Point defects in crystals that contain ruthenium: maximum shift of a host atom and outward shift of the neighbours

Using UPET at the PET-MAD-S 1.6 level, we obtain the maximum shift of a host atom and outward shift of the neighbours for 10 point defects in crystals that contain ruthenium. The table below summarizes them.

```
crystal     crystal structure                                             defect  max. shift of a host atom (Å)  mean outward shift of neighbours (Å)
Ga3Ru                P4_2/mnm                       Ru vacancy, cell of 31 atoms                          0.249                                 -0.13
YRu2Si2                I4/mmm                       Ru vacancy, cell of 24 atoms                          0.104                                 -0.08
PtRu                  WC type                       Pt vacancy, cell of 35 atoms                          0.090                                 -0.07
Al4CuRu                P4/mmm                       Cu vacancy, cell of 23 atoms                          0.073                                 -0.05
TiTaNb3Ru5                 Pm         Ru vacancy (site 3 of 5), cell of 29 atoms                          0.132                                 -0.03
Al2RhRu                    Pm         Ru vacancy (site 1 of 3), cell of 23 atoms                          0.027                                 -0.02
Ti2TaAl8Ru               Amm2  Al-on-Ti antisite (site 1 of 2), cell of 36 atoms                          0.061                                 -0.01
Ti4TaNbRu6               I4mm  Ta-on-Ti antisite (site 3 of 4), cell of 24 atoms                          0.023                                  0.00
Ti2TaRu3               P4/mmm                Ru-on-Ti antisite, cell of 24 atoms                          0.224                                  0.07
LuRu2Si2               I4/mmm                Lu-on-Ru antisite, cell of 25 atoms                          0.273                                  0.27
```

Across the table, the outward shift of the neighbours and the maximum shift of a host atom vary without a recognizable pattern. Among these crystals, the Lu-on-Ru antisite in LuRu2Si2 has the largest maximum shift of a host atom, 0.273 Å, and the Ta-on-Ti antisite in Ti4TaNbRu6 the smallest, 0.023 Å. A mean maximum shift of a host atom of 0.054 Å characterizes the 3 crystals that contain aluminium, compared with 0.156 Å for the others.